Computed mean nearest-neighbour distance, formation energy, density of states near the Fermi level and density of crystals that contain silver

Each row holds one of 15 crystals that contain silver. The columns give the mean nearest-neighbour distance, formation energy, density of states near the Fermi level and density, calculated with PBEsol in VASP 6.6.1.

| crystal | mean nearest-neighbour distance (Å) | formation energy (eV/atom) | DOS within 0.2 eV of the Fermi level (states/eV per atom) | density (g/cm³) |
|---|---|---|---|---|
| Cu2AgIr (P3m1) | 2.5764 | 0.17 | 0.7 | 13.1 |
| AgW6 (Fmmm) | 2.7132 | 0.18 | 0.5 | 18.1 |
| Ag2HgGe (F-43m) | 2.8863 | 0.18 | 0.4 | 11.0 |
| YAg2 (P6/mmm) | 2.8635 | -0.28 | 0.7 | 8.0 |
| Ag2PdSn (P3m1) | 2.7582 | -0.05 | 0.3 | 10.2 |
| AlAg3 (I4/mmm) | 2.8156 | -0.10 | 0.3 | 9.0 |
| Al3NiAg2 (P4/mmm) | 2.6243 | -0.27 | 0.2 | 6.8 |
| TiCu2Ag (F-43m) | 2.6230 | 0.06 | 0.8 | 8.5 |
| MnAg3 (Cmmm) | 2.8321 | 0.22 | 0.5 | 9.7 |
| AlAg3 (Fm-3m) | 2.7641 | -0.07 | 0.3 | 9.0 |
| InAgTeO (P3m1) | 2.3557 | -0.40 | 0.5 | 6.9 |
| GdCoAgB2 (I-4m2) | 2.1862 | -0.08 | 0.7 | 9.2 |
| AgAu2Sn (F-43m) | 2.8887 | -0.04 | 0.3 | 13.9 |
| Al3Cu2Ag (Fmm2) | 2.5002 | -0.10 | 0.3 | 6.0 |
| TlAgS2 (I-4m2) | 2.5887 | 0.08 | 0.7 | 7.3 |

The density ranges from 6.0 g/cm³ for Al3Cu2Ag to 18.1 g/cm³ for AgW6. In most cases, the crystal with the higher formation energy also has the higher density. Some pairs break this pattern.

TlAgS2 and GdCoAgB2 go against this tendency. TlAgS2 has the higher formation energy of the two (0.08 eV/atom against -0.08 eV/atom). Yet its density is lower (7.3 g/cm³ against 9.2 g/cm³). Likewise, MnAg3 runs against the tendency when compared with AgAu2Sn. Its formation energy of 0.22 eV/atom is higher than the -0.04 eV/atom of AgAu2Sn. Its density of 9.7 g/cm³ is lower than the 13.9 g/cm³ of AgAu2Sn. A mean density of 7.7 g/cm³ holds for the 4 crystals that contain aluminium. The remaining crystals give a mean of 10.5 g/cm³.